# Table: mean nearest-neighbour distances of crystals of four elements

Below are 9 crystals of four elements. Their mean nearest-neighbour distances come from calculations with PBEsol, run in Quantum ESPRESSO 7.5. One column needs no calculation at all. The mean atomic mass comes straight from the chemical formula.

```
crystal     structure  mean nearest-neighbour distance (Å)  mean atomic mass (u)
Li2PbBiP         P4mm                               2.6577                 92.21
TiVSi2Ge2        F222                               2.5328                 50.04
Sr2CdWS6         I4/m                               2.5158                 66.39
GaNi4CuSe8      F-43m                               2.3957                 71.41
Ba2SrNb3O9      P-3m1                               2.1947                 52.33
Nb2V2WC5         R-3m                               2.1362                 53.16
MgIn2GeO6      P4/mmm                               1.9805                 42.26
LaYNb2O8           C2                               1.9635                 45.13
LaYV2O8         I-4m2                               1.8193                 38.14
```

- The largest mean nearest-neighbour distance in this set belongs to Li2PbBiP, and the smallest mean nearest-neighbour distance belongs to LaYV2O8. Their values are 2.6577 Å and 1.8193 Å.
- The mean nearest-neighbour distance and the mean atomic mass tend to move together. A crystal with a larger mean nearest-neighbour distance usually has a higher mean atomic mass as well.
- The tendency does not hold everywhere. Take TiVSi2Ge2 and GaNi4CuSe8. The mean nearest-neighbour distance of TiVSi2Ge2 is 2.5328 Å and that of GaNi4CuSe8 is 2.3957 Å, so TiVSi2Ge2 has the larger mean nearest-neighbour distance. Even so, the mean atomic mass of TiVSi2Ge2 is lower than that of GaNi4CuSe8, 50.04 u compared with 71.41 u.